Results for crystals with the rock-salt structure: volume per atom and density

Listed here are volume per atom and density for 6 crystals with the rock-salt structure. They were obtained from calculations with the unnamed code at the HSE12s level. Mean atomic masses follow from the formula of each crystal and are not results of the calculations.

| crystal | volume per atom (Å³) | mean atomic mass (u) | density (g/cm³) |
|---|---|---|---|
| ZrN | 11.80 | 52.62 | 7.402 |
| NbN | 10.42 | 53.46 | 8.519 |
| InS | 22.22 | 73.44 | 5.488 |
| InSe | 25.00 | 96.90 | 6.437 |
| HgS | 20.86 | 116.33 | 9.258 |
| HgSe | 23.49 | 139.78 | 9.881 |

In this table the volume per atom is largest for InSe and smallest for NbN, with values of 25.00 Å³ and 10.42 Å³. There is a tendency for the volume per atom to be larger in crystals whose mean atomic mass is higher, with some exceptions. The tendency does not hold for NbN compared with ZrN. With a higher mean atomic mass (53.46 u, against 52.62 u for ZrN), NbN has a smaller volume per atom, 10.42 Å³ against 11.80 Å³.